# Films that contain iron: density of states near the Fermi level and maximum atomic spin moment

Below are the density of states near the Fermi level and maximum atomic spin moment of 12 films that contain iron. They were calculated, not measured. The method was PBEsol, and the program was FLEUR.

```
crystal         crystal structure                     film  DOS within 0.2 eV of the Fermi level (states/eV per atom)  max. spin moment of an atom (μB)
FeB(001)                     Cmcm                    7.4 Å                                                      0.789                             1.665
Fe3NiB4(001)                    –   8 Å, Ni at the surface                                                      0.681                             1.717
AlFe(110)                       –   8 Å, Al at the surface                                                      0.963                             1.974
FeCoRu(010)                     –   8 Å, Ru at the surface                                                      1.296                             2.353
GaFe3(110)                  Fm-3m                    8.0 Å                                                      0.944                             2.501
MnFe2Co(110)               P4/mmm                    7.8 Å                                                      1.265                             2.588
Fe3Ni5Ru2(110)                  –   9 Å, Ru at the surface                                                      1.396                             2.622
FeNi(101)                       –  10 Å, Fe at the surface                                                      0.887                             2.754
AlFeCo2(110)                    –   8 Å, Fe at the surface                                                      0.892                             2.791
Fe3Pt(111)             Cu3Au type                    6.4 Å                                                      1.302                             2.830
Fe2Pt3Si(110)                   –  11 Å, Si at the surface                                                      0.569                             2.918
Fe2NiPt(110)                 Pmmm                    4.2 Å                                                      1.121                             2.961
```

Sorted by maximum atomic spin moment, the table starts with FeB(001) at 1.665 μB. It ends with Fe2NiPt(110) at 2.961 μB. In this table, the density of states near the Fermi level does not follow the maximum atomic spin moment in any clear way. The 3 crystals that contain platinum have a mean maximum atomic spin moment of 2.903 μB. The others have a mean of 2.329 μB.